The net spin moment per atom, Young's modulus, Debye temperature and density of 13 crystals that contain manganese were computed with PBEsol in GPAW. The table collects the results.

```
crystal         structure  net moment per atom (μB)  Young's modulus (GPa)  elastic Debye temperature (K)  density (g/cm³)
Mn3InC              Pm-3m                      0.85                 309.28                          559.7             8.38
MnFe            CsCl type                      1.52                 304.59                          554.9             8.53
NaMnH3   cubic perovskite                      0.00                  85.45                          551.5             2.67
MnRh            CsCl type                      2.01                 246.82                          436.5             9.74
MnAl2            fluorite                      0.90                  80.49                          377.5             3.61
CsMnH3   cubic perovskite                      0.00                  74.39                          355.4             4.57
KLiMnS2             I-4m2                      1.00                  36.74                          280.5             2.62
MnPt                 R-3m                      1.95                 158.89                          278.4            14.34
KMnCuS2             I-4m2                      1.00                  49.13                          277.4             3.72
MnIrSb       half-Heusler                      1.00                 123.34                          255.6            11.21
MnZnSe2             P-3m1                      1.20                  53.19                          223.9             6.19
KMnAgS2             I-4m2                      1.00                  35.35                          216.6             4.05
Rb2MnF6             Fm-3m                      0.33                  24.73                          208.2             3.72
```

Of all entries, Mn3InC has the highest Young's modulus (309.28 GPa). Rb2MnF6 has the lowest (24.73 GPa). The Debye temperature tends to be higher in crystals whose Young's modulus is higher. MnPt and MnAl2 go against this tendency. The Young's modulus of MnPt is higher (158.89 GPa against 80.49 GPa), yet its Debye temperature is lower (278.4 K against 377.5 K). MnIrSb and CsMnH3 are also an exception. MnIrSb has the higher Young's modulus (123.34 GPa against 74.39 GPa), yet its Debye temperature is lower (255.6 K against 355.4 K).